### Table of maximum atomic spin moment and band gap for crystals that contain oxygen

For 7 crystals that contain oxygen, the maximum atomic spin moment and band gap were calculated with MS2 using GPAW. The values are given below. Geometries were taken from a previous relaxation with PBEsol. No calculation is needed for the mean atomic mass, which is fixed by the formula of each crystal.

```
crystal            structure  max. spin moment of an atom (μB)  mean atomic mass (u)  band gap (eV)
Li3Al2NiO6              C2/m                               0.8                    19          0.970
AlNi2O4               spinel                               1.3                    30          0.000
SrRuO3      cubic perovskite                               1.4                    47          0.000
NbVO4                  P-4m2                               1.8                    35          0.000
Ga2CoO4               spinel                               2.5                    37          1.353
Li2FeSiO4              I-42m                               3.4                    20          1.301
Li2MnSiO4              I-42m                               4.3                    20          2.165
```

Where a crystal has a larger band gap than another, its maximum atomic spin moment is in most cases larger as well. A counterexample is given by Li3Al2NiO6 and SrRuO3. Although Li3Al2NiO6 has the larger band gap (0.970 eV against 0.000 eV), a smaller maximum atomic spin moment is obtained for it (0.8 μB against 1.4 μB). The mean band gap is 1.479 eV for the 3 crystals that contain lithium and 0.338 eV for all others in the table.